Worked example on films that contain magnesium: surface energy, band gap and electron affinity

We calculated the surface energy, band gap and electron affinity for 13 films that contain magnesium with PBE in Quantum ESPRESSO 7.5. The results are given in the table.

\begin{tabular}{lrrrrr}
\hline
crystal & crystal structure & film & surface energy (J/m²) & band gap (eV) & electron affinity (eV) \\
\hline
MgZrN2(11-20) & R-3m & 6.4 Å & 2.2 & 1.7 & 2.303 \\
Mg5ZnO6(100) & C2/m & 13.6 Å & 2.1 & 1.7 & 2.746 \\
MgHfN2(110) & I-42d & 8.6 Å & 1.7 & 1.2 & 2.694 \\
La2MgTiO6(010) & P2\_1/c & 11.3 Å & 1.0 & 2.9 & 2.732 \\
Mg2ZnSi3N6(010) & Cm & 9.2 Å & 0.9 & 1.4 & 3.389 \\
MgS(10-10) & P6\_3mc & 3.5 Å & 0.7 & 1.2 & 3.586 \\
MgZn4Se4S(11-20) & R3m & 6.1 Å & 0.4 & 2.1 & 3.680 \\
MgZnSeS(11-20) & P3m1 & 16.1 Å & 0.3 & 2.2 & 3.812 \\
Mg2Cd3Te4Se(010) & Cm & 6.9 Å & 0.3 & 1.8 & 3.693 \\
MgCd4TeS4(100) & I-4m2 & 4.3 Å & 0.3 & 1.6 & 3.696 \\
MgCdTe2(11-20) & R3m & 9.3 Å & 0.3 & 1.9 & 3.723 \\
MgZn4Te4Se(100) & Imm2 & 8.7 Å & 0.2 & 1.6 & 3.735 \\
Mg2ZnHgTe4(11-20) & R3m & 9.1 Å & 0.2 & 1.5 & 3.867 \\
\hline
\end{tabular}

The crystals Mg5ZnO6(100) and La2MgTiO6(010) had nearly the same electron affinity, 2.746 eV and 2.732 eV, but clearly different surface energies, 2.1 J/m² and 1.0 J/m². The table showed a tendency for the surface energy to be lower in crystals whose electron affinity was larger. This did not hold for Mg5ZnO6(100) and MgHfN2(110). Although the electron affinity was larger for Mg5ZnO6(100) (2.746 eV) than for MgHfN2(110) (2.694 eV), the surface energy of Mg5ZnO6(100) (2.1 J/m²) was higher than that of MgHfN2(110) (1.7 J/m²). Averaged over the 3 crystals that contain nitrogen, the surface energy was 1.6 J/m². The remaining crystals averaged 0.6 J/m².